## A table of surface energy and mean nearest-neighbour distance for films with (010) faces that contain nickel

The table below lists the surface energy and mean nearest-neighbour distance of 12 films with (010) faces that contain nickel. All values were calculated with PET-OMAD-S using UPET.

```
crystal           crystal structure    film  surface energy (J/m²)  mean nearest-neighbour distance (Å)
HfNi(010)                      Cmcm  14.6 Å                    1.6                               2.5921
YNi(010)                       Pnma   8.1 Å                    1.3                               2.5474
ZrNi(010)                      Cmcm   4.9 Å                    1.4                               2.5454
ZrNiSi2(010)                 Pmn2_1  11.3 Å                    2.2                               2.4497
Ni3Pd2PtSi3(010)               Amm2  15.9 Å                    2.0                               2.3347
NiPdSi2(010)                 Pmn2_1  21.5 Å                    1.8                               2.3334
NiGe(010)                      Pnma   3.5 Å                    1.5                               2.3220
CoNiGe2(010)                 Pmc2_1  11.9 Å                    2.1                               2.3052
NiPtSi2(010)                 Pmc2_1   5.9 Å                    2.2                               2.3043
NiSi(010)                      Pmmn   6.5 Å                    1.9                               2.2990
CoNiSi2(010)                 Pmc2_1  17.5 Å                    3.3                               2.2427
FeNiB2(010)                  Pmn2_1  15.6 Å                    2.7                               1.9377
```

The surface energy and the mean nearest-neighbour distance tend to move in opposite directions: where the surface energy is higher, the mean nearest-neighbour distance is mostly smaller. An exception is ZrNiSi2(010). Its surface energy (2.2 J/m²) is higher than that of NiSi(010) (1.9 J/m²), while its mean nearest-neighbour distance (2.4497 Å) is larger than that of NiSi(010) (2.2990 Å). Of all the crystals listed, HfNi(010) has the largest mean nearest-neighbour distance, at 2.5921 Å. The smallest mean nearest-neighbour distance belongs to FeNiB2(010), at 1.9377 Å.